For 18 crystals of space group P4/nmm, the table gives the longitudinal speed of sound, elastic constant C33 and Young's modulus as we calculate them with PBE, using the unnamed plane-wave code. We add the mean atomic mass from the formula. It is not a result of the calculations.

\begin{tabular}{lrrrr}
\hline
crystal & longitudinal speed of sound (km/s) & C33 (GPa) & mean atomic mass (u) & Young's modulus (GPa) \\
\hline
ScInN2 & 7.2 & 280 & 46.95 & 278 \\
InAlN2 & 6.9 & 254 & 42.45 & 244 \\
ZrCoP2 & 6.7 & 266 & 53.03 & 217 \\
ZrHfN2 & 6.7 & 542 & 74.43 & 383 \\
ZrNiP2 & 6.6 & 245 & 52.97 & 204 \\
YInN2 & 6.4 & 281 & 57.94 & 243 \\
MoSiAs & 6.2 & 266 & 66.32 & 216 \\
NbPO5 & 6.1 & 60 & 29.12 & 122 \\
LaHS & 4.9 & 79 & 57.33 & 101 \\
NdHS & 4.7 & 86 & 59.10 & 112 \\
HfTaN & 4.7 & 274 & 124.48 & 209 \\
LuHS & 4.6 & 124 & 69.35 & 148 \\
LaClO & 4.6 & 77 & 63.45 & 83 \\
SrClF & 4.5 & 64 & 47.36 & 59 \\
CaCdPF & 4.4 & 77 & 50.62 & 59 \\
BaClF & 3.8 & 58 & 63.93 & 47 \\
ZrSiTe & 3.7 & 20 & 82.30 & 77 \\
LaZnSbS & 3.0 & 36 & 89.53 & 33 \\
\hline
\end{tabular}

The elastic constant C33 ranges from 20 GPa for ZrSiTe to 542 GPa for ZrHfN2. Crystals with a higher elastic constant C33 mostly have a higher Young's modulus as well. The tendency does not hold for HfTaN and InAlN2. Although HfTaN has the higher elastic constant C33 of the two, 274 GPa against 254 GPa, its Young's modulus of 209 GPa is lower than the 244 GPa of InAlN2. The comparison of LaClO with NbPO5 gives a further exception. Although LaClO has the higher elastic constant C33, with 77 GPa against 60 GPa, its Young's modulus (83 GPa) is lower than the value for NbPO5 (122 GPa). For the remaining crystals the mean elastic constant C33 is 112 GPa, while for the 5 that contain nitrogen it is 326 GPa.